# Crystals of space group R3 and their minimum direct gap, formation energy, effective electron mass and mean nearest-neighbour distance

Calculations with VASP 6.6.1 at the r2SCAN level furnish the minimum direct gap, formation energy, effective electron mass and mean nearest-neighbour distance of the 14 crystals of space group R3 collected in the following table.

```
crystal     minimum direct gap (eV)  formation energy (eV/atom)  electron mass (mₑ)  mean nearest-neighbour distance (Å)
Li2SnTeO6                       2.8                     −1.7944                 0.5                                1.942
Ga5BN6                          2.8                     −0.6574                 0.2                                1.790
La2ScInO6                       5.0                     −3.3395                 0.9                                2.159
InCuSi2O6                       0.8                     −2.1900                 0.4                                1.829
ScAl2InO6                       4.2                     −3.0672                 0.4                                1.922
Sc3GaO6                         5.0                     −3.3911                 1.9                                2.017
CsZnAs3O6                       3.5                     −1.4546                 0.9                                1.897
CsKPbH6O6                       2.7                     −1.2610                 0.5                                1.311
AlIn5N6                         0.6                     −0.3590                 0.1                                2.043
MgZrCdGeO6                      3.8                     −2.5246                 0.4                                1.968
Si13Ge                          1.7                      0.0023                 0.3                                2.356
NaLiNb2O6                       3.8                     −2.8148                 1.4                                1.949
AlIn3O6                         2.5                     −2.1901                 0.2                                1.994
LiTi2BiO6                       3.2                     −2.6865                 1.6                                1.941
```

Knowing the formation energy of a crystal in this set would tell one little about its mean nearest-neighbour distance. The mean nearest-neighbour distance is largest for Si13Ge, with 2.356 Å, and smallest for CsKPbH6O6, with 1.311 Å.